**Crystals of space group P-4m2 compared by maximum zone-centre phonon frequency without LO shift and density**

Here are 15 crystals of space group P-4m2, with their maximum zone-centre phonon frequency without LO shift and density as calculated with PET-OMAD-S using UPET 0.3.1. The column for mean atomic mass is the exception here: it is read off the formula, not computed.

| crystal | max. phonon at Γ, no LO shift (cm⁻¹) | mean atomic mass (u) | density (g/cm³) |
|---|---|---|---|
| HgSnSe2 | 150.70 | 119 | 6.024 |
| Hg2TeS | 208.21 | 140 | 7.815 |
| Zr2Al3Sn3 | 264.55 | 77 | 6.457 |
| Zr2Al3Ga3 | 304.73 | 59 | 5.881 |
| SiGe7 | 380.63 | 67 | 4.978 |
| HfSi5Ge6 | 395.43 | 63 | 4.705 |
| Pt2PbTeS2 | 442.60 | 132 | 9.130 |
| Ga4P3N | 471.84 | 48 | 4.556 |
| InAsN2 | 474.38 | 54 | 6.253 |
| CaZnO2 | 478.79 | 34 | 4.415 |
| Cu2BrN | 542.86 | 55 | 5.826 |
| ZnBeS2 | 570.31 | 35 | 3.470 |
| SiGe2C | 588.41 | 46 | 4.729 |
| AlBAs2 | 595.05 | 47 | 4.317 |
| HfSnO4 | 678.23 | 60 | 8.907 |

By and large, the higher the mean atomic mass, the lower the maximum zone-centre phonon frequency without LO shift. HfSnO4 and CaZnO2 go against this tendency. HfSnO4 has the higher mean atomic mass (60 u against 34 u), yet its maximum zone-centre phonon frequency without LO shift is higher than that of CaZnO2: 678.23 cm⁻¹ compared with 478.79 cm⁻¹. HfSnO4 tops the list for maximum zone-centre phonon frequency without LO shift with 678.23 cm⁻¹, while HgSnSe2 comes last with 150.70 cm⁻¹. Although Zr2Al3Ga3 and HfSnO4 share nearly the same mean atomic mass (59 u and 60 u), they differ clearly in maximum zone-centre phonon frequency without LO shift, with 304.73 cm⁻¹ and 678.23 cm⁻¹.